Calculations with PBEsol in GPAW gave the mean nearest-neighbour distance, minimum direct gap and ionisation energy listed here. The table holds 7 films that contain oxygen.

| crystal | crystal structure | film | mean nearest-neighbour distance (Å) | minimum direct gap (eV) | ionisation energy (eV) |
|---|---|---|---|---|---|
| Ca2MgO3(001) | – | 14 Å, Mg at the surface | 2.2336 | 3.1 | 5.6 |
| MgCdSnO4(010) | – | 10 Å, Mg at the surface | 2.0501 | 1.4 | 6.6 |
| ZrHfO4(001) | P2_1/c | 10.7 Å | 2.0082 | 3.6 | 6.6 |
| LaCuO2(11-20) | R-3m | 9.5 Å | 1.9301 | 1.9 | 3.5 |
| YNbO4(001) | P2/c | 5.3 Å | 1.9094 | 4.2 | 7.3 |
| CaMoO4(001) | I4_1/a | 11.3 Å | 1.8669 | 3.3 | 7.4 |
| CaSO4(001) | Cmcm | 10.5 Å | 1.6261 | 6.2 | 7.2 |

Sort the crystals by mean nearest-neighbour distance. The minimum direct gap then mostly falls along the list. So a larger mean nearest-neighbour distance tends to go with a smaller minimum direct gap. Compare Ca2MgO3(001) with MgCdSnO4(010). Ca2MgO3(001) has the larger mean nearest-neighbour distance: 2.2336 Å against 2.0501 Å. Its minimum direct gap is larger, though: 3.1 eV against 1.4 eV.

The largest minimum direct gap in the table belongs to CaSO4(001). The smallest belongs to MgCdSnO4(010). LaCuO2(11-20) and YNbO4(001) have nearly the same mean nearest-neighbour distance: 1.9301 Å and 1.9094 Å. Their minimum direct gap differs clearly: 1.9 eV against 4.2 eV. For the 3 crystals that contain calcium, the mean minimum direct gap comes to 4.2 eV. For all other crystals, it comes to 2.8 eV.